Transverse speed of sound, mean nearest-neighbour distance and Young's modulus of crystals that contain barium

The table gives calculated values of the transverse speed of sound, mean nearest-neighbour distance and Young's modulus for 15 crystals that contain barium. The calculations were done in SevenNet 0.13.0 with SevenNet-0+D3(BJ). The mean atomic mass is included for comparison. It is found from the formula rather than from the calculations.

```
crystal             structure  transverse speed of sound (km/s)  mean nearest-neighbour distance (Å)  mean atomic mass (u)  Young's modulus (GPa)
BaSrF4                  Fd-3m                               2.3                                 2.58                  50.2                  62.92
BaSrF4                   Imma                               2.3                                 2.57                  50.2                  65.41
Rb2BaMgP2O8             P-3m1                               2.8                                 1.86                  37.3                  90.66
BaLiF3       cubic perovskite                               2.7                                 2.18                  40.3                  97.08
Ba2Hf2S5O              I4/mmm                               2.6                                 2.53                  80.8                 105.33
BaZr2O5                  C2/m                               3.0                                 2.12                  50.0                 129.63
Ba2Hf2S3O3               Fmmm                               3.0                                 2.42                  77.6                 155.96
BaHfSO2                P4/mmm                               3.3                                 2.37                  76.0                 191.64
BaSnO3       cubic perovskite                               3.5                                 2.25                  60.8                 210.93
Ba2NbAlO6               Fm-3m                               3.7                                 2.15                  49.1                 219.59
BaSrZrTiO6              F-43m                               4.0                                 2.17                  46.0                 223.74
Ba3HfSn2O9             P4/mmm                               3.5                                 2.25                  64.8                 225.36
Ba3Zr2HfO9             P4/mmm                               3.7                                 2.27                  61.1                 236.81
BaSrHfTiO6               Pmmm                               3.8                                 2.17                  54.7                 248.05
BaSrHf2O6                Cmmm                               3.5                                 2.22                  67.8                 248.26
```

BaSrHf2O6 has the highest Young's modulus in the table (248.26 GPa), while the lowest Young's modulus belongs to BaSrF4 (Fd-3m) (62.92 GPa). On the whole, the Young's modulus tends to be higher where the transverse speed of sound is higher. BaSrZrTiO6 departs from this tendency: its transverse speed of sound is higher than that of BaSrHf2O6 (4.0 km/s against 3.5 km/s), yet its Young's modulus is lower (223.74 GPa against 248.26 GPa). Taking only the 12 crystals that contain oxygen, the mean Young's modulus comes out as 190.50 GPa, compared with 75.14 GPa for the remaining ones.